Values of densities of states near the Fermi level were calculated for 13 crystals that contain aluminium using SCAN in VASP and are tabulated here. The crystal structures were relaxed with r2SCAN before these calculations. The mean atomic mass is not a calculated result but follows directly from the formula.

```
crystal     structure  mean atomic mass (u)  DOS within 0.2 eV of the Fermi level (states/eV per atom)
Al3InAsN3          Pm                 39.09                                                      0.053
Al3Pd4Sn           R3                 78.17                                                      0.195
Al3GaPd4           R3                 72.04                                                      0.230
AlIn3Sb2N2       Cmm2                 80.37                                                      0.254
ZrAl3          I4/mmm                 43.04                                                      0.256
AlGaInP3         I4mm                 50.74                                                      0.262
AlNi            P2_13                 42.84                                                      0.265
AlNiAgPt         Pmmm                 97.16                                                      0.281
AlCu             P2/m                 45.26                                                      0.312
Al6CoNi         P-6m2                 34.94                                                      0.318
Al3NiCuRu        Amm2                 50.71                                                      0.390
Al4Ni5Cu       P4/mmm                 46.49                                                      0.445
AlW2C        P6_3/mmc                101.67                                                      0.615
```

No consistent trend links the density of states near the Fermi level to the mean atomic mass across these crystals.